**Calculated density of states near the Fermi level, formation energy and mean nearest-neighbour distance of crystals of space group P4/mmm**

For 15 crystals of space group P4/mmm, the density of states near the Fermi level, formation energy and mean nearest-neighbour distance were computed with optB86b-vdW using VASP, and the results are collected in the following table.

```
crystal    DOS within 0.2 eV of the Fermi level (states/eV per atom)  formation energy (eV/atom)  mean nearest-neighbour distance (Å)
ZnNiCu2                                                          0.3                     −0.1280                               2.5265
MnFePd6                                                          0.7                     −0.1406                               2.7197
LiZnCu2                                                          0.3                     −0.1025                               2.5933
GaNi5As                                                          0.2                     −0.2962                               2.3862
W5Mo3                                                            0.5                     −0.0043                               2.7322
Ta2Al5Rh                                                         0.6                     −0.2510                               2.7300
LiCdAu6                                                          0.3                     −0.2395                               2.8571
MnFePt6                                                          0.9                     −0.2496                               2.7442
HfNbC2                                                           0.3                     −0.8372                               2.2750
MnFeNi6                                                          0.8                     −0.0906                               2.4776
Ba2GeSnO6                                                        0.1                     −2.4326                               2.1467
AlIn3                                                            0.4                      0.0843                               3.1435
RbWP2F                                                           0.6                     −0.6068                               2.4882
TiTaNb2N4                                                        0.5                     −1.2911                               2.1579
Nb2CoRu                                                          1.1                     −0.0891                               2.6826
```

When the crystals are compared in pairs, the one with the higher formation energy usually also has the larger mean nearest-neighbour distance. A counterexample is MnFeNi6, whose formation energy (−0.0906 eV/atom) is higher than that of Ta2Al5Rh (−0.2510 eV/atom) but whose mean nearest-neighbour distance (2.4776 Å) is smaller than the value for Ta2Al5Rh (2.7300 Å). The formation energies range from −2.4326 eV/atom for Ba2GeSnO6 to 0.0843 eV/atom for AlIn3.